**Computed maximum atomic spin moment and volume per atom of crystals of four elements**

The table below lists maximum atomic spin moment and volume per atom for 10 crystals of four elements. All values were calculated with PBEsol in VASP. Whether each of these crystals can actually be made is not shown by these calculations. Some are known only on paper.

| crystal | structure | max. spin moment of an atom (μB) | volume per atom (Å³) |
|---|---|---|---|
| Ta2VMn3Sn2 | Amm2 | 1.882 | 15.5 |
| ZrHf2V2Se10 | R3m | 1.777 | 21.1 |
| Ta2Nb2CrN5 | C2/m | 2.378 | 10.2 |
| TaCrWN3 | P-6 | 2.053 | 10.3 |
| MnPb2TeSe2 | P3m1 | 4.226 | 26.6 |
| SrHfFe4Ge4 | C2/m | 1.894 | 15.8 |
| ZrTiCr2N4 | P2/m | 2.228 | 9.5 |
| HfTi2PbO6 | P4/mmm | 0.000 | 11.5 |
| CdFeC2O6 | R-3 | 3.588 | 10.4 |
| Cu4SiGeO8 | P3m1 | 0.622 | 10.5 |

The volume per atom ranges from 9.5 Å³ for ZrTiCr2N4 to 26.6 Å³ for MnPb2TeSe2. Knowing the maximum atomic spin moment of a crystal in this table does not help predict its volume per atom.